Crystals of space group P4mm: density and minimum direct gap

SIESTA 5.4.2 was used with PW91 for all entries. The table holds density and minimum direct gap. It covers 7 crystals of space group P4mm.

```json
[
  {"crystal": "Ba2SrTi3O9", "density (g/cm³)": 5.55, "minimum direct gap (eV)": 2.3},
  {"crystal": "BaTiO3", "density (g/cm³)": 5.82, "minimum direct gap (eV)": 2.3},
  {"crystal": "HfTiPb2O6", "density (g/cm³)": 8.92, "minimum direct gap (eV)": 2.1},
  {"crystal": "BaCaTi2O6", "density (g/cm³)": 4.86, "minimum direct gap (eV)": 2.0},
  {"crystal": "Mg2ZnCdO4", "density (g/cm³)": 5.47, "minimum direct gap (eV)": 1.9},
  {"crystal": "BaSrTi2O6", "density (g/cm³)": 5.46, "minimum direct gap (eV)": 1.9},
  {"crystal": "NaLiCu2Se2", "density (g/cm³)": 4.76, "minimum direct gap (eV)": 0.4}
]
```

HfTiPb2O6 has the highest density in the table, at 8.92 g/cm³. NaLiCu2Se2 has the lowest, at 4.76 g/cm³. The density tends to follow the minimum direct gap. Crystals whose minimum direct gap is larger mostly have a density that is higher. Not every pair fits. Ba2SrTi3O9 has the larger minimum direct gap, 2.3 eV compared with 2.1 eV for HfTiPb2O6. Its density, 5.55 g/cm³, is lower than the 8.92 g/cm³ of HfTiPb2O6.